This table covers 11 crystals with the rock-salt structure. Their Fermi velocity, density of states near the Fermi level and lattice parameter a come from r2SCAN+SOC calculations run in the unnamed code. Unlike the other columns, the mean atomic mass follows directly from the formula.

| crystal | mean atomic mass (u) | mean Fermi velocity (×10⁵ m/s) | DOS within 0.2 eV of the Fermi level (states/eV per atom) | a (Å) |
|---|---|---|---|---|
| InAs | 95 | 7.7 | 0.540 | 5.68 |
| ScSe | 62 | 6.6 | 0.602 | 5.46 |
| GaAs | 72 | 9.3 | 0.499 | 5.33 |
| ScS | 39 | 7.5 | 0.515 | 5.21 |
| GaP | 50 | 8.1 | 0.510 | 5.12 |
| ZrN | 53 | 10.4 | 0.324 | 4.59 |
| HfN | 96 | 11.0 | 0.293 | 4.52 |
| TaN | 97 | 9.7 | 0.397 | 4.40 |
| WC | 98 | 7.4 | 0.530 | 4.36 |
| WN | 99 | 7.6 | 0.664 | 4.33 |
| VN | 32 | 4.4 | 0.829 | 4.10 |

Crystals with a higher density of states near the Fermi level mostly have a lower Fermi velocity. The tendency fails for InAs and ScS. Although InAs has the higher density of states near the Fermi level, 0.540 states/eV per atom against 0.515 states/eV per atom, its Fermi velocity of 7.7 ×10⁵ m/s is higher than the 7.5 ×10⁵ m/s of ScS. At 0.829 states/eV per atom, the density of states near the Fermi level of VN is the highest in the set, and at 0.293 states/eV per atom, that of HfN is the lowest.